Calculated values of mean nearest-neighbour distance, maximum zone-centre phonon frequency without LO shift and band gap for crystals that contain indium

For 14 crystals that contain indium, the mean nearest-neighbour distance, maximum zone-centre phonon frequency without LO shift and band gap were calculated with r2SCAN using the unnamed plane-wave code. The results are tabulated below. Unlike the other columns, the mean atomic mass came from the formula rather than from the calculations.

\begin{tabular}{lrrrrr}
\hline
crystal & structure & mean nearest-neighbour distance (Å) & max. phonon at Γ, no LO shift (cm⁻¹) & band gap (eV) & mean atomic mass (u) \\
\hline
InCuAu2 & I4/mmm & 2.84 & 155.7 & 0.00 & 143.1 \\
In2Rh & P4/mmm & 2.74 & 208.7 & 0.00 & 110.8 \\
In6Sb5P & Pmm2 & 2.75 & 295.3 & 0.00 & 110.7 \\
GaInSb2 & C2/m & 2.91 & 138.3 & 0.00 & 107.0 \\
Ga2InSb3 & Imm2 & 2.68 & 215.7 & 0.18 & 103.3 \\
InCuAg2 & I4/mmm & 2.85 & 163.8 & 0.00 & 98.5 \\
TaInS2 & P6\_3/mmc & 2.56 & 395.2 & 0.00 & 90.0 \\
GaIn3As4 & Pmm2 & 2.55 & 244.7 & 0.17 & 89.2 \\
AlGa2InAs4 & Amm2 & 2.48 & 352.9 & 0.83 & 72.6 \\
Al2Ga3InAs6 & P31m & 2.47 & 365.7 & 0.90 & 69.0 \\
In2O3 & R3m & 2.12 & 612.1 & 1.11 & 55.5 \\
Y3InN4 & R-3m & 2.41 & 582.0 & 1.31 & 54.7 \\
ScInN2 & P4/mmm & 2.28 & 527.6 & 1.01 & 46.9 \\
Sc2GaIn2N5 & C2/m & 2.21 & 619.9 & 1.88 & 45.9 \\
\hline
\end{tabular}

Where the band gap was larger, the mean nearest-neighbour distance was usually smaller. An exception appeared between Ga2InSb3 and TaInS2. The band gap was 0.18 eV for Ga2InSb3 and 0.00 eV for TaInS2, but the mean nearest-neighbour distance was 2.68 Å and 2.56 Å, so the mean nearest-neighbour distance of Ga2InSb3 was larger.